Here, 13 films with (001) faces are listed with their maximum atomic spin moment and density of states near the Fermi level. Each value was computed with r2SCAN in VASP. These calculations start from structures that had already been relaxed with PBE.

| crystal | crystal structure | film | max. spin moment of an atom (μB) | DOS within 0.2 eV of the Fermi level (states/eV per atom) |
|---|---|---|---|---|
| Co3Ir2(001) | Immm | 19.4 Å | 2.1 | 1.112 |
| MnNi2Mo(001) | – | 11 Å, Mn at the surface | 4.1 | 1.046 |
| NbNi2Mo(001) | – | 11 Å, Nb at the surface | 0.6 | 0.970 |
| Ni2WMo(001) | – | 11 Å, W at the surface | 0.8 | 0.903 |
| Cs2Mo(001) | Pnma | 12.6 Å | 4.0 | 0.677 |
| Fe(001) | bcc | 14.2 Å | 3.1 | 0.657 |
| MnP(001) | Pnma | 8.8 Å | 3.1 | 0.594 |
| MnGe(001) | P2_13 | 4.8 Å | 3.5 | 0.528 |
| CrP(001) | Pnma | 11.9 Å | 2.5 | 0.514 |
| MnB(001) | Pnma | 6.2 Å | 3.4 | 0.498 |
| Sr2CrO4(001) | I4/mmm | 6.4 Å | 2.0 | 0.490 |
| Sr2VO4(001) | I4/mmm | 19.2 Å | 1.0 | 0.332 |
| CoSe2(001) | Pa-3 | 11.7 Å | 1.1 | 0.244 |

There is no obvious pattern linking the density of states near the Fermi level to the maximum atomic spin moment in these data.